This table holds 10 boron vacancies in crystals that contain boron. The maximum shift of a host atom, outward shift of the neighbours and defect formation energy shown for each were calculated with MACE-MPA-0 in MACE.

| crystal | crystal structure | defect | max. shift of a host atom (Å) | mean outward shift of neighbours (Å) | defect formation energy (eV) |
|---|---|---|---|---|---|
| BSb | – | B vacancy, sheet, cell of 31 atoms | 0.19 | -0.19 | 0.287 |
| Ga2BAs3 | P3m1 | B vacancy, cell of 23 atoms | 0.54 | -0.04 | -0.239 |
| TiMn2B6 | R-3m | B vacancy, cell of 35 atoms | 0.07 | -0.03 | 0.929 |
| RhB | NiAs type | B vacancy, cell of 31 atoms | 0.09 | -0.02 | 1.103 |
| Al2InBSb4 | Pmm2 | B vacancy, cell of 31 atoms | 0.28 | 0.01 | -0.650 |
| Ni20Sn3B6 | Fm-3m | B vacancy, cell of 28 atoms | 0.03 | 0.01 | 1.821 |
| Ta3B4 | Immm | B vacancy (3-fold site), cell of 34 atoms | 0.05 | 0.04 | 1.345 |
| NbBO4 | I4_1/amd | B vacancy, cell of 35 atoms | 0.14 | 0.11 | 8.543 |
| LiBC | P6_3/mmc | B vacancy, cell of 53 atoms | 0.21 | 0.21 | 4.398 |
| MgB2 | P6/mmm | B vacancy, cell of 23 atoms | 0.25 | 0.25 | 2.055 |

No crystal in the table has an outward shift of the neighbours above that of the B vacancy in MgB2 (0.25 Å) or below that of the B vacancy in BSb (-0.19 Å). As a rule, where the defect formation energy is higher, the outward shift of the neighbours is larger too. Not every pair fits. The outward shift of the neighbours of the B vacancy in TiMn2B6 is smaller than that of the B vacancy in Al2InBSb4 (-0.03 Å against 0.01 Å), although the defect formation energy of the B vacancy in TiMn2B6 is higher (0.929 eV against -0.650 eV).

Each defect is neutral, and its energy counts atoms as exchanged with the pure elements.